For 10 point defects in crystals that contain titanium, the maximum gap near the Fermi level and maximum atomic spin moment given here were calculated with mBJ, using VASP. Structural relaxation had been done earlier, with PBEsol.

| crystal | crystal structure | defect | max. gap near the Fermi level (eV) | max. spin moment of an atom (μB) |
|---|---|---|---|---|
| TiO2 | P4_2/mnm | Ti vacancy, cell of 23 atoms | 0.923 | 0.71 |
| TiSi3O8 | Immm | F-doped, cell of 36 atoms | 2.696 | 0.41 |
| MgTi2NiO6 | R3 | Ti-on-Ni antisite, cell of 40 atoms | 2.880 | 1.78 |
| ZrTi3O8 | C222 | Ta-doped, cell of 36 atoms | 2.924 | 0.21 |
| TiNi2O4 | spinel | 12.5% Al | 2.925 | 1.74 |
| HfTiO4 | P2_12_12 | 12.5% F | 3.023 | 0.78 |
| Zr2HfTiO8 | Pm | H interstitial, cell of 25 atoms | 3.309 | 0.80 |
| TiZnO3 | R3c | 25% Al | 3.311 | 0.42 |
| SrTiO3 | cubic perovskite | 25% In | 3.366 | 0.13 |
| Sr2ZrTiO6 | I4/m | 16.7% F | 3.624 | 0.75 |

Of all entries, SrTiO3 with 25% In has the smallest maximum atomic spin moment at 0.13 μB, and the Ti-on-Ni antisite in MgTi2NiO6 the largest at 1.78 μB. In this table, the maximum gap near the Fermi level and the maximum atomic spin moment show no clear relation to each other. Although their maximum gaps near the Fermi level are close (3.309 eV for the H interstitial in Zr2HfTiO8, 3.366 eV for SrTiO3 with 25% In), the maximum atomic spin moments of the H interstitial in Zr2HfTiO8 and SrTiO3 with 25% In differ clearly: 0.80 μB against 0.13 μB.